# Calculated elastic constant C13, Poisson's ratio and elastic constant C11 of crystals of space group R3m

Here you find 16 crystals of space group R3m with their elastic constant C13, Poisson's ratio and elastic constant C11, all calculated with SevenNet-0 using SevenNet. Whether all of these crystals can be made is not something these calculations show. Some of them exist only on paper.

```
crystal     C13 (GPa)  Poisson's ratio  C11 (GPa)
ScInSe2         26.52            0.323         57
ZnNiTe2         30.26            0.404         58
CaMnS2          30.94            0.372         62
Ga7Sb2P5        41.09            0.330         93
In2CS           38.93            0.330        141
AlB4Sb4N        49.91            0.334        143
LiMg2Co3O8      53.47            0.324        154
Hf2PC           96.95            0.412        156
Hf2NiPtGe2     118.91            0.399        183
GeSn2N4         93.88            0.298        278
Hf2GeN4        141.62            0.405        295
TiMoC          116.15            0.295        298
AlGaO3         101.57            0.307        298
TiSiC2         129.65            0.340        315
HfVMoC2        192.19            0.362        339
TiMoCN         211.84            0.395        347
```

No crystal in the table has a Poisson's ratio above that of Hf2PC (0.412) or below that of TiMoC (0.295). I find no clear connection between Poisson's ratio and elastic constant C13 among these crystals. If I take only the 4 crystals that contain hafnium, the mean Poisson's ratio is 0.395. Without them it is 0.338.